### Transverse speed of sound and Young's modulus computed for a set of crystals of space group Im-3m

The table lists 11 crystals of space group Im-3m with their transverse speed of sound and Young's modulus. We calculated these values with MACE-MPA-0, using MACE.

```
crystal       transverse speed of sound (km/s)  Young's modulus (GPa)
CoW7                                      2.58                  315.9
Ba4Hf3NbO12                               3.43                  228.4
Hf4Ni7Ge6                                 2.76                  205.2
Al5Co3                                    3.63                  180.2
V7Ru                                      3.04                  176.9
Ti3AlCo4                                  3.03                  162.3
Ga4CoIr3                                  1.89                  137.4
Ga4Co                                     2.66                  120.0
Ca3Au8                                    0.96                   27.8
Al12Ag3Au                                 1.28                   25.1
Cs4CaPb3Br12                              1.42                   22.2
```

Among these crystals, the transverse speed of sound is highest for Al5Co3 (3.63 km/s). It is lowest for Ca3Au8 (0.96 km/s). In most cases, the crystals with a higher Young's modulus also have a higher transverse speed of sound. The trend does not hold for CoW7 and V7Ru. CoW7 has a Young's modulus of 315.9 GPa, which is higher than the 176.9 GPa of V7Ru. Its transverse speed of sound of 2.58 km/s is still lower than the 3.04 km/s of V7Ru.